VASP calculations at the PBEsol level supplied the density of states near the Fermi level, degree of spin polarisation near the Fermi level and formation energy of the 6 crystals of space group I4/mmm that contain arsenic collected here. One column stands apart: the mean atomic mass follows from the composition, not from the calculations.

```
crystal   DOS within 0.2 eV of the Fermi level (states/eV per atom)  degree of spin polarisation (%)  formation energy (eV/atom)  mean atomic mass (u)
RbFe2As2                                                       0.82                             65.5                       -0.30                  69.4
KFe2As2                                                        0.85                             65.1                       -0.31                  60.1
EuFe2As2                                                       0.98                             46.4                       -0.69                  82.7
EuRh2As2                                                       0.91                             22.9                       -0.86                 101.5
Ce2AsO2                                                        1.71                             94.7                       -2.73                  77.4
Gd2AsO2                                                        0.17                              2.7                       -2.73                  84.3
```

A higher degree of spin polarisation near the Fermi level generally goes with a lower mean atomic mass here, although individual crystals may not follow it. One pair that goes against it is Ce2AsO2 and KFe2As2. Although Ce2AsO2 has the higher degree of spin polarisation near the Fermi level, 94.7 % compared with 65.1 %, its mean atomic mass of 77.4 u is higher than the 60.1 u of KFe2As2.